## Crystals that contain gallium: longitudinal speed of sound, elastic constant C44 and band gap

The table gives longitudinal speed of sound, elastic constant C44 and band gap for 9 crystals that contain gallium, calculated with PBE in VASP.

```json
[
  {"crystal": "GaRu", "structure": "CsCl type", "longitudinal speed of sound (km/s)": 5.652, "C44 (GPa)": 109, "band gap (eV)": 0.00},
  {"crystal": "Ga4SbAs2P", "structure": "P-42m", "longitudinal speed of sound (km/s)": 4.698, "C44 (GPa)": 47, "band gap (eV)": 0.00},
  {"crystal": "GaIn2Sb3", "structure": "P3m1", "longitudinal speed of sound (km/s)": 3.502, "C44 (GPa)": 19, "band gap (eV)": 0.00},
  {"crystal": "GaInS3", "structure": "R32", "longitudinal speed of sound (km/s)": 4.914, "C44 (GPa)": 17, "band gap (eV)": 0.17},
  {"crystal": "GaInCu2O4", "structure": "P-3m1", "longitudinal speed of sound (km/s)": 5.535, "C44 (GPa)": 23, "band gap (eV)": 0.33},
  {"crystal": "SrLi3GaTe4", "structure": "P-43m", "longitudinal speed of sound (km/s)": 3.207, "C44 (GPa)": 8, "band gap (eV)": 0.70},
  {"crystal": "Ga2CS", "structure": "R3m", "longitudinal speed of sound (km/s)": 5.542, "C44 (GPa)": 33, "band gap (eV)": 0.92},
  {"crystal": "ScGaIn2O6", "structure": "P-6m2", "longitudinal speed of sound (km/s)": 6.486, "C44 (GPa)": 72, "band gap (eV)": 1.68},
  {"crystal": "MgScGaO4", "structure": "R3m", "longitudinal speed of sound (km/s)": 7.695, "C44 (GPa)": 74, "band gap (eV)": 3.10}
]
```

A higher elastic constant C44 tends to go with a higher longitudinal speed of sound, though not without exceptions. The tendency fails for Ga4SbAs2P and GaInCu2O4: elastic constant C44 47 GPa against 23 GPa, longitudinal speed of sound 4.698 km/s against 5.535 km/s. The crystal with the higher elastic constant C44, Ga4SbAs2P, has the lower longitudinal speed of sound.

PBE usually gives band gaps below the measured values. Some of these crystals exist only on paper, and calculations like these do not tell whether all of them can be made.